### Results for fluorine interstitials: maximum shift of a host atom, defect formation energy and maximum gap near the Fermi level

The maximum shift of a host atom, defect formation energy and maximum gap near the Fermi level of 18 fluorine interstitials follow, all computed in GPAW with PBEsol.

```
crystal    crystal structure                            defect  max. shift of a host atom (Å)  defect formation energy (eV)  max. gap near the Fermi level (eV)
GaAs                wurtzite  F interstitial, cell of 37 atoms                            0.2                          -1.9                               0.388
PbS                rock salt  F interstitial, cell of 33 atoms                            0.3                          -1.9                               0.223
Si2Ge                  P-3m1  F interstitial, cell of 25 atoms                            0.3                          -1.6                               0.326
Si3Ge                    R3m  F interstitial, cell of 33 atoms                            0.3                          -1.5                               0.487
Al2PbS4                 Cccm  F interstitial, cell of 29 atoms                            0.7                          -1.4                               2.449
SiGe             zinc blende  F interstitial, cell of 33 atoms                            0.8                          -1.4                               0.256
MnNiF4                  Cmmm  F interstitial, cell of 25 atoms                            0.7                          -1.0                               0.424
S                     P3_121  F interstitial, cell of 25 atoms                            1.1                          -0.9                               1.626
CaGa2S4                 Cccm  F interstitial, cell of 29 atoms                            0.5                          -0.9                               2.428
VInC2                    R3m  F interstitial, cell of 29 atoms                            0.3                          -0.6                               0.810
Si3PbO8                   C2  F interstitial, cell of 25 atoms                            0.9                           0.1                               3.256
SiGeO4                  P2_1  F interstitial, cell of 25 atoms                            0.6                           0.3                               3.221
GeO2                  P3_221  F interstitial, cell of 28 atoms                            0.8                           0.4                               2.174
K2PtF6                 P-3m1  F interstitial, cell of 28 atoms                            0.8                           0.7                               2.149
SrF2                fluorite  F interstitial, cell of 25 atoms                            0.1                           0.7                               6.767
KAlF4                 P4/mbm  F interstitial, cell of 25 atoms                            0.8                           1.1                               5.633
ScAl2InO6                 R3  F interstitial, cell of 41 atoms                            1.1                           1.8                               2.915
SiC                   P6_3mc  F interstitial, cell of 33 atoms                            0.1                           1.9                               2.001
```

The largest maximum gap near the Fermi level belongs to the F interstitial in SrF2 (6.767 eV), the smallest to the F interstitial in PbS (0.223 eV). A higher defect formation energy mostly goes with a larger maximum gap near the Fermi level. Exceptions exist, among them the F interstitial in SiC and the F interstitial in Si3PbO8. The defect formation energy of the F interstitial in SiC is higher (1.9 eV versus 0.1 eV), while its maximum gap near the Fermi level is smaller (2.001 eV versus 3.256 eV). The 4 crystals that contain fluorine have a mean maximum gap near the Fermi level of 3.743 eV, the rest 1.611 eV.